Calculated elastic constant C13 and shear modulus for crystals of four elements

For 13 crystals of four elements, the table reports the elastic constant C13 and shear modulus, computed at the MACE-MPA-0 level in MACE 0.3.16.

| crystal | structure | C13 (GPa) | shear modulus (GPa) |
|---|---|---|---|
| CoCu2Ag3Sn6 | P-3m1 | 47 | 15.97 |
| Mg2AlAgS4 | I-42m | 51 | 18.40 |
| La2CdSiO6 | R-3 | 88 | 39.15 |
| SrAl2SnO6 | P4/mmm | 112 | 50.59 |
| Ba2TaSbO6 | P4/mmm | 68 | 54.37 |
| HfTaGaCo3 | P-6m2 | 140 | 55.42 |
| KLaZr2O6 | P4/mmm | 100 | 79.34 |
| CsYHf2O6 | P4/mmm | 95 | 80.99 |
| Hf3Co3Si2Ge | P-6 | 148 | 92.52 |
| MnFeNi9Pt | P3m1 | 119 | 94.07 |
| YAl3Ga2N6 | P3m1 | 96 | 120.38 |
| Ta3Nb3V2N8 | P3m1 | 174 | 123.14 |
| HfTa2MoC4 | R3m | 230 | 199.92 |

- Crystals with a higher shear modulus tend to have a higher elastic constant C13 as well, although the relation is not strict.
- One case that departs from this is YAl3Ga2N6, whose shear modulus of 120.38 GPa exceeds the 55.42 GPa of HfTaGaCo3, while its elastic constant C13 of 96 GPa is lower than the 140 GPa of HfTaGaCo3.
- A second departure from the tendency appears in the comparison of CsYHf2O6 with SrAl2SnO6. Here CsYHf2O6 has the higher shear modulus (80.99 GPa versus 50.59 GPa), whereas its elastic constant C13, 95 GPa, is lower than the 112 GPa computed for SrAl2SnO6.
- The shear modulus ranges from 15.97 GPa for CoCu2Ag3Sn6 to 199.92 GPa for HfTa2MoC4.